In this table you will find 8 point defects in crystals that contain silicon. I computed their defect formation energy, maximum shift of a host atom and outward shift of the neighbours with PET-MAD-S 1.6+D3(BJ), running UPET.

| crystal | crystal structure | defect | defect formation energy (eV) | max. shift of a host atom (Å) | mean outward shift of neighbours (Å) |
|---|---|---|---|---|---|
| Si3Ge3N8 | R-3m | Si-on-Ge antisite, cell of 28 atoms | −2.64 | 0.063 | −0.060 |
| SiGe2Sn | I-42d | Ge-on-Sn antisite, −3% biaxial strain in the (001) plane, cell of 32 atoms | −0.08 | 0.117 | −0.116 |
| NaSi2 | P4_132 | Na vacancy, cell of 23 atoms | 2.02 | 0.119 | 0.060 |
| SiGe4 | C2/m | Si vacancy, cell of 29 atoms | 2.52 | 0.393 | −0.339 |
| HfPtSi | Pnma | Pt vacancy, cell of 23 atoms | 3.16 | 0.140 | −0.051 |
| Ti2Pt2SiGe | R3m | Ge vacancy, cell of 23 atoms | 3.61 | 0.040 | 0.029 |
| SiSe2 | Ibam | Se-on-Si antisite, cell of 36 atoms | 3.73 | 0.645 | 0.141 |
| SiC | P6_3mc | Si vacancy (site 3 of 3), cell of 47 atoms | 7.68 | 0.230 | 0.204 |

The outward shift of the neighbours ranges from −0.339 Å for the Si vacancy in SiGe4 up to 0.204 Å for the Si vacancy in SiC. If I compare two crystals from the table, the one with the larger outward shift of the neighbours more often than not has the higher defect formation energy.

Not every pair fits. For the Si-on-Ge antisite in Si3Ge3N8 and the Si vacancy in SiGe4 the outward shift of the neighbours is −0.060 Å and −0.339 Å, the defect formation energy −2.64 eV and 2.52 eV, so the Si-on-Ge antisite in Si3Ge3N8 has the lower defect formation energy in spite of its larger outward shift of the neighbours. The 4 crystals that contain germanium have a mean outward shift of the neighbours of −0.122 Å, the others one of 0.088 Å.

Every defect considered is neutral, and I measure its energy against the pure elements as the source and sink of atoms.